Band gap, effective electron mass and effective hole mass of crystals that contain phosphorus

For 9 crystals that contain phosphorus, the table gives band gap, effective electron mass and effective hole mass. The values come from WC calculations run in Elk. The structures used here had earlier been relaxed with PBEsol. The mean atomic mass is not a calculated result. It follows from the formula.

```json
[
  {"crystal": "InP", "structure": "zinc blende", "band gap (eV)": 0.524, "electron mass (mₑ)": 0.042, "mean atomic mass (u)": 73, "hole mass (mₑ)": 0.104},
  {"crystal": "AlInAsP", "structure": "Pmm2", "band gap (eV)": 0.997, "electron mass (mₑ)": 0.099, "mean atomic mass (u)": 62, "hole mass (mₑ)": 0.175},
  {"crystal": "KZnP", "structure": "P-6m2", "band gap (eV)": 0.826, "electron mass (mₑ)": 0.135, "mean atomic mass (u)": 45, "hole mass (mₑ)": 0.240},
  {"crystal": "GaP", "structure": "R-3m", "band gap (eV)": 0.677, "electron mass (mₑ)": 0.262, "mean atomic mass (u)": 50, "hole mass (mₑ)": 0.215},
  {"crystal": "Li3P", "structure": "P6_3/mmc", "band gap (eV)": 0.620, "electron mass (mₑ)": 0.288, "mean atomic mass (u)": 13, "hole mass (mₑ)": 0.651},
  {"crystal": "Al2AsP", "structure": "R3m", "band gap (eV)": 1.262, "electron mass (mₑ)": 0.314, "mean atomic mass (u)": 40, "hole mass (mₑ)": 0.278},
  {"crystal": "InBSbP", "structure": "R3m", "band gap (eV)": 0.385, "electron mass (mₑ)": 0.316, "mean atomic mass (u)": 70, "hole mass (mₑ)": 0.151},
  {"crystal": "Al3AsP2", "structure": "P3m1", "band gap (eV)": 1.231, "electron mass (mₑ)": 0.317, "mean atomic mass (u)": 36, "hole mass (mₑ)": 0.307},
  {"crystal": "Mg3AsP", "structure": "P3m1", "band gap (eV)": 1.042, "electron mass (mₑ)": 0.326, "mean atomic mass (u)": 36, "hole mass (mₑ)": 0.235}
]
```

Crystals with a higher mean atomic mass mostly have a smaller effective hole mass. The trend does not hold for Al2AsP and Mg3AsP. Although the mean atomic mass of Al2AsP is higher (40 u versus 36 u), its effective hole mass is larger (0.278 mₑ versus 0.235 mₑ).

Band gaps calculated with WC are usually smaller than measured ones.